Calculated maximum shift of a host atom and defect formation energy of point defects in crystals that contain indium

Listed here are 20 point defects in crystals that contain indium with their maximum shift of a host atom and defect formation energy, calculated with SevenNet-l3i5+D3(BJ) in SevenNet.

| crystal | crystal structure | defect | max. shift of a host atom (Å) | defect formation energy (eV) |
|---|---|---|---|---|
| KInS2 | R-3m | In-on-K antisite, cell of 28 atoms | 0.02 | 2.072 |
| AlInAsP | Pmm2 | Al interstitial, cell of 33 atoms | 0.10 | 2.058 |
| AlInSbAs | R3m | Al-on-Sb antisite, cell of 28 atoms | 0.11 | 1.835 |
| Al2Ga5InN8 | I-4m2 | Li interstitial, cell of 33 atoms | 0.13 | 0.914 |
| Sc2Al2InN5 | R3m | In vacancy, cell of 39 atoms | 0.16 | 2.956 |
| AlInCu2O4 | P-3m1 | In vacancy, cell of 31 atoms | 0.18 | 5.265 |
| GaInSbAs | R3m | Ga-on-Sb antisite, cell of 28 atoms | 0.19 | 0.683 |
| GaInSeS | P-6m2 | Se vacancy, cell of 31 atoms | 0.21 | 1.590 |
| AlGaInN3 | P3m1 | N vacancy (next to 1 Al and 3 In), cell of 35 atoms | 0.23 | 1.773 |
| AlIn5N6 | P3m1 | In vacancy (site 2 of 5), cell of 35 atoms | 0.24 | 6.752 |
| AlGaIn2Sb4 | Cm | Al vacancy, cell of 31 atoms | 0.39 | 0.961 |
| Ga5InP6 | Cm | P vacancy (site 5 of 6), cell of 23 atoms | 0.48 | 1.773 |
| Ga4In2SbAs5 | P3m1 | In vacancy (next to 4 As), cell of 35 atoms | 0.48 | 1.481 |
| InP | zinc blende | P interstitial, cell of 33 atoms | 0.60 | 2.382 |
| MgGaInO4 | R3m | O interstitial, cell of 29 atoms | 0.81 | 1.818 |
| In4PN3 | P-43m | P interstitial, cell of 33 atoms | 0.94 | 0.969 |
| AlIn3P4 | P-43m | P interstitial, cell of 33 atoms | 1.00 | 1.899 |
| ZnIn2S4 | R3m | S vacancy (next to 4 In), cell of 27 atoms | 1.23 | 1.638 |
| InSe | P6_3/mmc | O interstitial, −4.5% biaxial strain in the (0001) plane, cell of 33 atoms | 1.27 | -0.321 |
| YScInN3 | Pmmm | Y interstitial, cell of 25 atoms | 1.60 | 5.447 |

Across the table, the maximum shift of a host atom does not predict the defect formation energy in any clear way. At 1.60 Å, the maximum shift of a host atom of the Y interstitial in YScInN3 is the largest in the set. The maximum shift of a host atom of the In-on-K antisite in KInS2 is the smallest, at 0.02 Å.

Defect energies are given for neutral defects, with atoms exchanged with the pure elements.